# The maximum atomic spin moment and gap between filled and empty levels of point defects in crystals that contain nitrogen

Below are the maximum atomic spin moment and gap between filled and empty levels of 13 point defects in crystals that contain nitrogen. All values come from calculations with PBEsol in ABINIT.

```
crystal     crystal structure                                               defect  max. spin moment of an atom (μB)  gap between filled and empty levels (eV)
GaAlN2                  P-4m2                          N vacancy, cell of 31 atoms                              0.08                                      0.00
YAl2N3                 Cmc2_1                                               25% Zn                              0.13                                      0.00
Mg2SiGeN4                  Pc                           In-doped, cell of 32 atoms                              0.16                                      0.00
SiGeN2O                    Cm  N vacancy (next to 1 Ge and 2 Si), cell of 29 atoms                              0.17                                      0.57
LiH2N                     I-4           Li vacancy (4-fold site), cell of 31 atoms                              0.18                                      0.00
Si5GeN8                    Pm                            O-doped, cell of 28 atoms                              0.24                                      0.00
Al3InN4                 P-43m                         Al vacancy, cell of 31 atoms                              0.29                                      0.07
ScAl2GaN4                P3m1                           Zn-doped, cell of 32 atoms                              0.30                                      0.00
Sr2CN2Cl2                C2/m                                                25% S                              0.31                                      0.73
ZrHfN2F2                P-4m2                         Hf vacancy, cell of 23 atoms                              0.40                                      0.08
Si3N4                    P31c                            C-doped, cell of 28 atoms                              0.53                                      0.97
Zr2N2O                   Immm         10% V, +3% biaxial strain in the (100) plane                              0.80                                      0.28
Al3Ga2InN6               P3m1                           Fe-doped, cell of 36 atoms                              3.70                                      0.67
```

As a tendency, a larger maximum atomic spin moment goes with a larger gap between filled and empty levels. A few crystals may depart from it. An exception can be seen in Zn-doped ScAl2GaN4 and the N vacancy in SiGeN2O. With a maximum atomic spin moment of 0.30 μB against 0.17 μB, Zn-doped ScAl2GaN4 has the larger maximum atomic spin moment, and still its gap between filled and empty levels is smaller: 0.00 eV against 0.57 eV for the N vacancy in SiGeN2O.